**Calculated Fermi velocity and density of states near the Fermi level of crystals that contain aluminium**

For 6 crystals that contain aluminium, the Fermi velocity and density of states near the Fermi level were calculated with r2SCAN+D3(BJ)-ATM, using the unnamed plane-wave code, and are collected in the table that follows.

```
crystal           mean Fermi velocity (×10⁵ m/s)  DOS within 0.2 eV of the Fermi level (states/eV per atom)
HfAl (WC type)                              3.94                                                      1.026
TiAl2Ag (P4/mmm)                            4.49                                                      0.483
NaAlTe2 (Amm2)                              6.07                                                      0.393
AlCuTe2 (Amm2)                              9.19                                                      0.211
AlCu2Ag (P-6m2)                             9.54                                                      0.346
AlAgTe2 (Amm2)                              9.89                                                      0.211
```

Averaged over the 3 crystals that contain tellurium, the density of states near the Fermi level is 0.272 states/eV per atom. For the remaining crystals the mean is 0.618 states/eV per atom. A higher Fermi velocity is generally accompanied by a lower density of states near the Fermi level in this table. The tendency does not hold in every case. Compare AlCu2Ag and AlCuTe2: the former has the higher Fermi velocity (9.54 ×10⁵ m/s against 9.19 ×10⁵ m/s), but its density of states near the Fermi level is higher (0.346 states/eV per atom against 0.211 states/eV per atom).